The density of states near the Fermi level and work function shown for these 11 films with (110) faces come from LDA calculations run in CP2K. Structural relaxation preceded these calculations and used PBEsol.

```
crystal        crystal structure                    film  DOS within 0.2 eV of the Fermi level (states/eV per atom)  work function (eV)
CrB4(110)                   Immm                   7.3 Å                                                       0.39                5.47
Ni2SiGe(110)                Pmm2                   9.0 Å                                                       0.29                4.78
Al3CoNi2(110)             P4/mmm                   4.0 Å                                                       0.87                4.78
Cr4AlSi(110)                   –  8 Å, Si at the surface                                                       0.85                4.77
MoSiGe(110)                 I4mm                   4.6 Å                                                       0.73                4.66
ScP(110)               rock salt                   9.3 Å                                                       0.34                4.56
MgIn(110)                 P4/mmm                  13.7 Å                                                       0.44                4.19
In4Cu(110)                  Ccce                   8.2 Å                                                       0.48                4.16
TiVN2(110)                P4/mmm                  10.3 Å                                                       0.68                3.87
ZrN(110)               rock salt                   6.4 Å                                                       0.43                3.35
ZrTiN2(110)               P4/mmm                   6.6 Å                                                       0.43                2.89
```

Sorting the table by density of states near the Fermi level leaves the work function without a clear pattern. The density of states near the Fermi level ranges from 0.29 states/eV per atom for Ni2SiGe(110) to 0.87 states/eV per atom for Al3CoNi2(110).